Mean nearest-neighbour distance, surface energy and minimum direct gap of films with (11-20) faces

Listed are 11 films with (11-20) faces together with their mean nearest-neighbour distance, surface energy and minimum direct gap. The values were calculated in the unnamed code with PBE.

| crystal | crystal structure | film | mean nearest-neighbour distance (Å) | surface energy (J/m²) | minimum direct gap (eV) |
|---|---|---|---|---|---|
| AlInO3(11-20) | R3m | 8.2 Å | 1.9046 | 1.2 | 1.455 |
| ScAlMgO4(11-20) | R3m | 6.5 Å | 1.8982 | 1.1 | 3.677 |
| AlBiO3(11-20) | R3c | 8.1 Å | 1.9253 | 1.0 | 2.890 |
| ScInCdO4(11-20) | R3m | 3.5 Å | 2.0610 | 0.8 | 1.879 |
| NaSnP(11-20) | P6_3mc | 5.9 Å | 2.6521 | 0.5 | 1.127 |
| Ga2SbAs(11-20) | R3m | 6.4 Å | 2.5322 | 0.5 | 0.499 |
| KBiS2(11-20) | R-3m | 10.4 Å | 2.8367 | 0.4 | 1.239 |
| Al4BiSbAs2(11-20) | R3m | 4.3 Å | 2.4945 | 0.4 | 1.752 |
| Mg2Cd2TeSe3(11-20) | P3m1 | 11.0 Å | 2.6161 | 0.3 | 1.716 |
| BeCdTeSe(11-20) | P3m1 | 10.4 Å | 2.3673 | 0.2 | 1.655 |
| Zn2Hg3Te3Se2(11-20) | R3m | 8.9 Å | 2.6182 | 0.1 | 0.906 |

The mean nearest-neighbour distance ranges from 1.8982 Å for ScAlMgO4(11-20) to 2.8367 Å for KBiS2(11-20). Crystals with a larger mean nearest-neighbour distance tend, on the whole, to have a smaller minimum direct gap. KBiS2(11-20) and Ga2SbAs(11-20) illustrate that the relation is not strict: KBiS2(11-20) has the larger mean nearest-neighbour distance of the two (2.8367 Å against 2.5322 Å), yet the larger minimum direct gap (1.239 eV against 0.499 eV). AlInO3(11-20) and AlBiO3(11-20) have nearly the same mean nearest-neighbour distance, 1.9046 Å and 1.9253 Å, yet differ clearly in minimum direct gap, with 1.455 eV against 2.890 eV.